**Computed values of minimum direct gap, ionisation energy and electron affinity for films that contain selenium**

Calculations with PBEsol, run in SIESTA, provide the minimum direct gap, ionisation energy and electron affinity of the 10 films that contain selenium listed below. The atomic positions and cell shapes had been optimized beforehand with r2SCAN.

| crystal | crystal structure | film | minimum direct gap (eV) | ionisation energy (eV) | electron affinity (eV) |
|---|---|---|---|---|---|
| ZrHfSe4(010) | P2_1/m | 7.9 Å | 0.84 | 5.179 | 4.337 |
| InAgSe2(110) | I-42d | 6.6 Å | 1.52 | 5.636 | 4.133 |
| Cd3TeSe2(110) | Cmc2_1 | 8.7 Å | 1.65 | 5.731 | 4.083 |
| Cd4Te2SeS(11-20) | R3m | 6.6 Å | 1.65 | 5.523 | 3.877 |
| Lu2Se3(010) | Immm | 8.3 Å | 1.56 | 5.291 | 3.863 |
| Cd5SeS4(11-20) | R3m | 4.2 Å | 2.32 | 6.022 | 3.701 |
| ZnSe(11-20) | wurtzite | 8.1 Å | 2.42 | 6.015 | 3.594 |
| Zn5TeSeS3(010) | Imm2 | 7.9 Å | 1.75 | 5.242 | 3.489 |
| MgPbSeS(11-20) | P-6m2 | 3.9 Å | 1.99 | 5.375 | 3.383 |
| Tl3AsSe3(11-20) | R3m | 4.9 Å | 1.84 | 4.350 | 2.510 |

A larger electron affinity is usually accompanied by a smaller minimum direct gap in this table. Not every crystal fits. ZnSe(11-20) has a larger electron affinity than Tl3AsSe3(11-20) (3.594 eV against 2.510 eV), but a larger minimum direct gap (2.42 eV against 1.84 eV). The extremes of the minimum direct gap in this set are ZnSe(11-20), at 2.42 eV, and ZrHfSe4(010), at 0.84 eV, the former being the largest and the latter the smallest.